## Crystals that contain strontium: mean nearest-neighbour distance and density

Below are mean nearest-neighbour distance and density of 12 crystals that contain strontium. We calculated them with VASP 6.6.1 at the r2SCAN level.

```
crystal	structure	mean nearest-neighbour distance (Å)	density (g/cm³)
Sr2HfCrO6	Fm-3m	2.1043	6.714
SrZrO3	P4mm	2.1899	5.252
SrZr2SnO6	P4/mmm	2.2437	5.632
SrHf2SnO6	P4/mmm	2.2198	7.918
Sr2PdS3	Immm	2.5726	4.350
SrCaHfNbO6	F-43m	2.1815	6.178
Sr4InBi	P4mm	3.3889	4.545
SrZnO2	P4/mmm	2.1737	5.545
Sr2GePbO6	Fm-3m	2.1047	7.061
SrMg2Pb	P4/mmm	3.3083	4.693
SrLi2Ga	R-3m	2.8260	2.919
SrHfSe3	P4mm	2.6822	5.853
```

On the whole, the mean nearest-neighbour distance is smaller in crystals whose density is higher. Compare SrHf2SnO6 (density 7.918 g/cm³, mean nearest-neighbour distance 2.2198 Å) with SrZnO2 (density 5.545 g/cm³, mean nearest-neighbour distance 2.1737 Å). Here the crystal with the higher density has the larger mean nearest-neighbour distance. The 7 crystals that contain oxygen have a mean density of 6.329 g/cm³. The others average 4.472 g/cm³.